Crystals that contain platinum: calculated formation energy and mean nearest-neighbour distance

The table lists the formation energy and mean nearest-neighbour distance of 13 crystals that contain platinum, calculated with PBE in VASP 6.6.1. Unlike the other quantities, the mean atomic mass is obtained from the formula rather than from the calculations.

\begin{tabular}{lrrr}
\hline
crystal & formation energy (eV/atom) & mean atomic mass (u) & mean nearest-neighbour distance (Å) \\
\hline
In3Pt3Sn2 (Pmm2) & -0.231 & 146 & 2.796 \\
CoPt7Si8 (Pm) & -0.661 & 103 & 2.394 \\
TiAl3Pt2 (P-3m1) & -0.559 & 86 & 2.683 \\
Ni2PtRuSi2Ge2 (P1) & -0.455 & 77 & 2.378 \\
LuPtSn (P-62m) & -1.029 & 163 & 2.863 \\
Sr3MgPtO6 (R-3c) & -2.270 & 53 & 2.182 \\
LiPt3 (Cu3Au type) & -0.424 & 148 & 2.741 \\
Cu3Pt (P2/m) & -0.048 & 96 & 2.523 \\
Ag4PtIr3 (P-6m2) & 0.277 & 150 & 2.754 \\
Zn4Ni2PdPt (Pmmm) & -0.390 & 85 & 2.587 \\
PdPt4 (R-3m) & -0.016 & 177 & 2.792 \\
Al2GaPd2Pt (Cmmm) & -0.759 & 89 & 2.649 \\
Pt8Si3Ge (Pm) & -0.546 & 143 & 2.404 \\
\hline
\end{tabular}

LuPtSn has the largest mean nearest-neighbour distance in the table (2.863 Å), and Sr3MgPtO6 the smallest mean nearest-neighbour distance (2.182 Å). The data show a tendency for the mean nearest-neighbour distance to be larger in crystals whose mean atomic mass is higher. The tendency does not hold for Pt8Si3Ge relative to TiAl3Pt2: with 143 u against 86 u, Pt8Si3Ge has the higher mean atomic mass, but its mean nearest-neighbour distance of 2.404 Å is smaller than that of TiAl3Pt2, 2.683 Å.